## Maximum zone-centre phonon frequency without LO shift and net spin moment per atom of crystals that contain iron

The data set contains 10 crystals that contain iron. For each, the maximum zone-centre phonon frequency without LO shift and net spin moment per atom were calculated with PBEsol, using the unnamed plane-wave code.

```json
[
  {"crystal": "ScFeBi2O6", "structure": "P4/mmm", "max. phonon at Γ, no LO shift (cm⁻¹)": 717, "net moment per atom (μB)": 0.25},
  {"crystal": "Ba2Al3FeO8", "structure": "P3", "max. phonon at Γ, no LO shift (cm⁻¹)": 945, "net moment per atom (μB)": 0.36},
  {"crystal": "Al2FeNi5", "structure": "I4/mmm", "max. phonon at Γ, no LO shift (cm⁻¹)": 380, "net moment per atom (μB)": 0.48},
  {"crystal": "MnFeB2", "structure": "Pmn2_1", "max. phonon at Γ, no LO shift (cm⁻¹)": 780, "net moment per atom (μB)": 0.77},
  {"crystal": "LuFe2", "structure": "cubic Laves", "max. phonon at Γ, no LO shift (cm⁻¹)": 298, "net moment per atom (μB)": 0.92},
  {"crystal": "Fe2CoSn", "structure": "F-43m", "max. phonon at Γ, no LO shift (cm⁻¹)": 251, "net moment per atom (μB)": 1.32},
  {"crystal": "Fe2PtSn", "structure": "F-43m", "max. phonon at Γ, no LO shift (cm⁻¹)": 205, "net moment per atom (μB)": 1.33},
  {"crystal": "MnFe2Co", "structure": "P4mm", "max. phonon at Γ, no LO shift (cm⁻¹)": 307, "net moment per atom (μB)": 1.96},
  {"crystal": "Fe4Co3Rh", "structure": "P4/mmm", "max. phonon at Γ, no LO shift (cm⁻¹)": 302, "net moment per atom (μB)": 2.18},
  {"crystal": "Fe4Pt", "structure": "I4/mmm", "max. phonon at Γ, no LO shift (cm⁻¹)": 289, "net moment per atom (μB)": 2.19}
]
```

In general, a larger net spin moment per atom is accompanied by a lower maximum zone-centre phonon frequency without LO shift, with some exceptions. One case that departs from this is Fe4Co3Rh, whose net spin moment per atom of 2.18 μB exceeds the 1.32 μB of Fe2CoSn, while its maximum zone-centre phonon frequency without LO shift of 302 cm⁻¹ is higher than the 251 cm⁻¹ of Fe2CoSn.

Values of the net spin moment per atom lie between 0.25 μB, for ScFeBi2O6, and 2.19 μB, for Fe4Pt. The mean net spin moment per atom is 1.82 μB for the 3 crystals that contain cobalt and 0.90 μB for the rest of the table.